The table below lists 12 films that contain nickel with their surface energy and mean nearest-neighbour distance. All of these values come from MACE-MPA-0 calculations run in MACE.

| crystal | crystal structure | film | surface energy (J/m²) | mean nearest-neighbour distance (Å) |
|---|---|---|---|---|
| FeNi(100) | P4/nmm | 5.0 Å | 2.5 | 2.429 |
| CoNiPtRu(110) | P4mm | 7.4 Å | 2.3 | 2.516 |
| Fe3Ni2Pt(100) | Pmma | 5.5 Å | 2.2 | 2.512 |
| Fe2CoNi(100) | I-4m2 | 3.5 Å | 2.1 | 2.390 |
| NbNi4P2(001) | P4_2/mnm | 8.8 Å | 2.0 | 2.296 |
| CoNiSi2(100) | Pmn2_1 | 9.5 Å | 2.0 | 2.253 |
| AlCoNi(11-20) | P3m1 | 5.2 Å | 1.8 | 2.387 |
| NiCu3(010) | C2/m | 7.5 Å | 1.7 | 2.460 |
| MnNi(110) | P4/mmm | 12.3 Å | 1.7 | 2.496 |
| NiRuSi4(100) | C2/m | 6.3 Å | 1.2 | 2.334 |
| NiCu2Sn(100) | Pmmn | 8.6 Å | 0.9 | 2.593 |
| MnNiTe2(10-10) | P-3m1 | 14.1 Å | 0.2 | 2.665 |

If you look for a relation between the surface energy and the mean nearest-neighbour distance here, you won't find a clear one. Of all the crystals here, FeNi(100) has the highest surface energy, at 2.5 J/m², and MnNiTe2(10-10) has the lowest, at 0.2 J/m². Averaged over the 3 crystals that contain iron, the surface energy is 2.3 J/m². Over the remaining crystals it is 1.5 J/m².